Here we summarize PBE calculations in the unnamed code of the densities for 19 crystals of two elements. Unlike the other columns, the mean atomic mass is taken from the formula rather than calculated.

| crystal | structure | density (g/cm³) | mean atomic mass (u) |
|---|---|---|---|
| SrW2 | P-3m1 | 11.05 | 151.77 |
| Sr3Bi | P-62m | 3.52 | 117.96 |
| Fe2Ir | antifluorite | 11.76 | 101.30 |
| Ru2Se | rutile | 8.73 | 93.70 |
| SnAs2 | F-43m | 5.83 | 89.52 |
| Zr4Cl | P6/mmm | 5.06 | 80.07 |
| Be2Pt | P4/mmm | 8.90 | 71.03 |
| ZnGe2 | rutile | 5.29 | 70.21 |
| Cs2Si3 | P-3m1 | 3.45 | 70.02 |
| Sr2O | P6/mmm | 3.84 | 63.75 |
| MoSi3 | Cu3Au type | 5.38 | 45.05 |
| VS | zinc blende | 3.58 | 41.50 |
| Be2Pd | P6/mmm | 6.59 | 41.48 |
| ScS4 | P4/mcc | 2.82 | 34.64 |
| Al6O | P-3m1 | 2.90 | 25.41 |
| MgB | P-3m1 | 2.12 | 17.56 |
| Ca2H3 | P-3m1 | 1.91 | 16.64 |
| Mg2B3 | Pm-3m | 1.70 | 16.21 |
| B3C2 | P-6m2 | 1.96 | 11.29 |

The density is highest for Fe2Ir, with 11.76 g/cm³, and lowest for Mg2B3, with 1.70 g/cm³. On the whole, a higher density goes with a higher mean atomic mass, but not in every case. One exception is Be2Pd, with a density of 6.59 g/cm³ and a mean atomic mass of 41.48 u, compared with Sr3Bi, with a density of 3.52 g/cm³ and a mean atomic mass of 117.96 u. Its density is higher, but its mean atomic mass is lower. For Sr3Bi the atoms are heavier than for Be2Pd, but the volume per atom is larger as well, 55.68 Å³ against 10.46 Å³. This extra room is what makes Sr3Bi the less dense crystal. With almost equal density (3.52 g/cm³ for Sr3Bi, 3.58 g/cm³ for VS), these two still differ clearly in mean atomic mass: 117.96 u against 41.50 u. The 3 crystals that contain boron have a mean density of 1.93 g/cm³, and the others one of 5.66 g/cm³.